**Crystals of space group P2_1 that contain oxygen: band gap on the k-point mesh, formation energy, volume per atom and maximum atomic spin moment**

The table contains 13 crystals of space group P2_1 that contain oxygen together with their band gap on the k-point mesh, formation energy, volume per atom and maximum atomic spin moment, which were calculated with PBE+U in VASP 6.6.1. Gaps under 0.1 eV are given as zero.

| crystal | gap on the k-point mesh (eV) | formation energy (eV/atom) | volume per atom (Å³) | max. spin moment of an atom (μB) |
|---|---|---|---|---|
| TlFeOF3 | 0.00 | -2.03 | 14.80 | 4.30 |
| NbCrBi3O9 | 0.88 | -2.10 | 13.65 | 2.18 |
| Mn3FeSi2O8 | 2.46 | -2.52 | 11.87 | 4.64 |
| MnI3O9 | 1.23 | -1.03 | 15.80 | 3.88 |
| Ba2V3O9 | 1.49 | -2.84 | 15.73 | 1.02 |
| MnTlOF3 | 0.00 | -2.16 | 14.98 | 4.29 |
| V2CrO3F3 | 1.29 | -2.76 | 11.48 | 2.98 |
| VTl2CuO4 | 2.17 | -1.59 | 19.75 | 0.00 |
| BaGdFe4O7 | 1.82 | -2.23 | 14.88 | 6.84 |
| NaCrAs2O7 | 2.72 | -1.95 | 13.63 | 2.93 |
| SrGdFe4O7 | 1.83 | -2.23 | 14.15 | 6.85 |
| Fe2BiSb2O7 | 1.55 | -1.57 | 13.93 | 4.25 |
| NbVBi3O9 | 1.66 | -2.22 | 13.80 | 1.02 |

The 3 crystals that contain fluorine had a mean band gap on the k-point mesh of 0.43 eV, while the mean for the remaining crystals was 1.78 eV. The band gap on the k-point mesh and the volume per atom did not appear to be related in any clear way.